This screening covers 15 point defects in crystals that contain selenium. For each crystal, the maximum shift of a host atom and gap between filled and empty levels were computed at the PBE+D3(BJ) level using GPAW 26.7.0.

| crystal | crystal structure | defect | max. shift of a host atom (Å) | gap between filled and empty levels (eV) |
|---|---|---|---|---|
| W2Mo2SeS7 | Pm | W-on-Mo antisite (next to 5 S and 1 Se), cell of 24 atoms | 0.0 | 0.770 |
| HfSeS | P3m1 | S interstitial, cell of 28 atoms | 1.1 | 0.624 |
| WMo3Te2Se6 | P3m1 | W-on-Mo antisite (site 1 of 3), cell of 36 atoms | 0.0 | 0.431 |
| Ga2SeS | P-6m2 | S vacancy, cell of 31 atoms | 0.2 | 0.347 |
| W2SeS3 | P-3m1 | Se vacancy, cell of 35 atoms | 0.1 | 0.293 |
| Ga4TeSeS2 | P3m1 | Te interstitial, cell of 33 atoms | 1.5 | 0.254 |
| Ga8Te2Se5S | Pm | Se vacancy (site 2 of 5), cell of 31 atoms | 0.4 | 0.217 |
| GaIn3Te2Se2 | P3m1 | Te vacancy (site 1 of 2), cell of 31 atoms | 0.4 | 0.192 |
| GaInTeSe | P3m1 | Se vacancy (next to 3 Ga), cell of 31 atoms | 0.9 | 0.097 |
| Bi4Sb2Te5Se | P3m1 | Sb-on-Bi antisite (site 3 of 4), cell of 36 atoms | 0.1 | 0.046 |
| Hf2SeS3 | P3m1 | Hf interstitial, cell of 25 atoms | 0.2 | 0.000 |
| WMoSeS3 | P3m1 | W vacancy (site 1 of 2), cell of 35 atoms | 0.1 | 0.000 |
| W2Se3S | P-6m2 | Se-on-W antisite (site 1 of 3), cell of 36 atoms | 0.2 | 0.000 |
| GaSe | R3m | Ga vacancy (site 1 of 2), −1% biaxial strain in the (0001) plane, cell of 27 atoms | 1.2 | 0.000 |
| Ga4TeSe2S | P3m1 | Ga-on-S antisite, cell of 32 atoms | 0.1 | 0.000 |

Splitting the table helps here. The 3 crystals that contain molybdenum average 0.400 eV in gap between filled and empty levels, and the rest average 0.172 eV. Knowing the maximum shift of a host atom of a crystal in this table does not help predict its gap between filled and empty levels.